The 6 crystals of space group Pmmm considered here were each calculated with LDA, using the unnamed plane-wave code, and their minimum optical phonon frequency, lattice parameter b and degree of spin polarisation near the Fermi level are collected in the table.

| crystal | min. optical phonon at Γ (cm⁻¹) | b (Å) | degree of spin polarisation (%) |
|---|---|---|---|
| MnAlNiIr | 153.2 | 3.863 | 16 |
| MnGaNiRh | 139.7 | 3.817 | 7 |
| Mn2FeCo | 137.7 | 3.901 | 25 |
| MnInNiRh | 116.8 | 3.974 | 9 |
| MnZnNiRh | 99.8 | 3.975 | 55 |
| MnAlNiAu | 76.6 | 3.702 | 77 |

In the majority of cases, the crystals of higher degree of spin polarisation near the Fermi level are those of lower minimum optical phonon frequency. MnAlNiIr and MnGaNiRh go against this tendency. MnAlNiIr has the higher degree of spin polarisation near the Fermi level of the two (16 % against 7 %). Yet its minimum optical phonon frequency is higher: 153.2 cm⁻¹ against 139.7 cm⁻¹. Among the crystals in the table, MnAlNiIr has the highest minimum optical phonon frequency, at 153.2 cm⁻¹, and MnAlNiAu has the lowest minimum optical phonon frequency, at 76.6 cm⁻¹.